**A table of density, mean nearest-neighbour distance and effective hole mass for crystals of four elements**

What the table holds is the density, mean nearest-neighbour distance and effective hole mass of 8 crystals of four elements, and every value comes from a PBEsol calculation run in the unnamed plane-wave code.

```json
[
  {"crystal": "Zr2TiPb3O9", "structure": "Amm2", "density (g/cm³)": 8.03, "mean nearest-neighbour distance (Å)": 2.056, "hole mass (mₑ)": 0.5},
  {"crystal": "Y3AlInN5", "structure": "Imm2", "density (g/cm³)": 6.12, "mean nearest-neighbour distance (Å)": 2.279, "hole mass (mₑ)": 0.5},
  {"crystal": "Mg2ZnHgTe4", "structure": "I-42m", "density (g/cm³)": 5.33, "mean nearest-neighbour distance (Å)": 2.696, "hole mass (mₑ)": 0.2},
  {"crystal": "Li2Al3AgTe6", "structure": "P31m", "density (g/cm³)": 5.14, "mean nearest-neighbour distance (Å)": 2.742, "hole mass (mₑ)": 0.4},
  {"crystal": "BaScIO2", "structure": "Cmcm", "density (g/cm³)": 4.83, "mean nearest-neighbour distance (Å)": 2.450, "hole mass (mₑ)": 0.7},
  {"crystal": "Al5In2Sb6As", "structure": "Cm", "density (g/cm³)": 4.70, "mean nearest-neighbour distance (Å)": 2.632, "hole mass (mₑ)": 0.1},
  {"crystal": "Ca2TiSiO6", "structure": "Fm-3m", "density (g/cm³)": 4.13, "mean nearest-neighbour distance (Å)": 1.959, "hole mass (mₑ)": 1.0},
  {"crystal": "MgCdSi2P4", "structure": "I-4", "density (g/cm³)": 3.16, "mean nearest-neighbour distance (Å)": 2.322, "hole mass (mₑ)": 0.3}
]
```

- As a rough rule in this table, a larger effective hole mass goes along with a smaller mean nearest-neighbour distance, with some exceptions.
- Not every pair fits. With 0.4 mₑ, Li2Al3AgTe6 has a larger effective hole mass than Al5In2Sb6As (0.1 mₑ), and still its mean nearest-neighbour distance of 2.742 Å is larger than that of Al5In2Sb6As, 2.632 Å.
- If we look down the mean nearest-neighbour distance column, Li2Al3AgTe6 has the largest mean nearest-neighbour distance, 2.742 Å, while Ca2TiSiO6 has the smallest mean nearest-neighbour distance, 1.959 Å.